Below are 12 crystals that contain antimony with their maximum zone-centre phonon frequency without LO shift, formation energy and mean nearest-neighbour distance. We computed them with PET-OMat-S, using UPET 0.3.1. Mean atomic masses come from the formulas, not from the calculations.

| crystal | structure | max. phonon at Γ, no LO shift (cm⁻¹) | mean atomic mass (u) | formation energy (eV/atom) | mean nearest-neighbour distance (Å) |
|---|---|---|---|---|---|
| Ca2AgAuSb4 | P-4m2 | 170.51 | 109.00 | −0.5089 | 3.0505 |
| In5Sb3As2 | R3m | 198.52 | 108.92 | −0.1422 | 2.7657 |
| AlGaBiSb | P3m1 | 293.21 | 106.86 | −0.0138 | 2.7281 |
| Al3BiSb2 | I-4m2 | 317.70 | 88.91 | −0.0598 | 2.7195 |
| Al4Bi2SbP | Pmm2 | 351.62 | 84.83 | −0.0745 | 2.6340 |
| Mg2SbCl | P3m1 | 310.92 | 51.45 | −0.8555 | 2.6325 |
| In2Co3Pd3Sb2 | Pmm2 | 298.41 | 96.92 | −0.1052 | 2.5858 |
| TaFeSb | half-Heusler | 260.82 | 119.52 | −0.2762 | 2.5778 |
| Al3Ga2Sb3As2 | R3m | 350.12 | 73.55 | −0.2225 | 2.5767 |
| Al8SbAs7 | Pmm2 | 375.69 | 53.88 | −0.4257 | 2.4928 |
| Na5Sb5P6H2 | Cm | 1587.43 | 50.65 | −0.0746 | 2.4731 |
| Al3Ga3SbP5 | P3m1 | 438.07 | 47.23 | −0.4029 | 2.4085 |

Na5Sb5P6H2 has the highest maximum zone-centre phonon frequency without LO shift, at 1587.43 cm⁻¹. Ca2AgAuSb4 has the lowest maximum zone-centre phonon frequency without LO shift, at 170.51 cm⁻¹. Where the mean atomic mass is higher, the maximum zone-centre phonon frequency without LO shift is usually lower. Compare Al4Bi2SbP and Mg2SbCl. Al4Bi2SbP has a higher mean atomic mass (84.83 u, against 51.45 u for Mg2SbCl), but a higher maximum zone-centre phonon frequency without LO shift (351.62 cm⁻¹, against 310.92 cm⁻¹). Compare Mg2SbCl and Na5Sb5P6H2. Their mean atomic mass is almost the same, 51.45 u and 50.65 u, but the maximum zone-centre phonon frequency without LO shift differs: 310.92 cm⁻¹ against 1587.43 cm⁻¹. For the 3 crystals that contain phosphorus, the maximum zone-centre phonon frequency without LO shift averages 792.37 cm⁻¹. The remaining crystals average 286.21 cm⁻¹.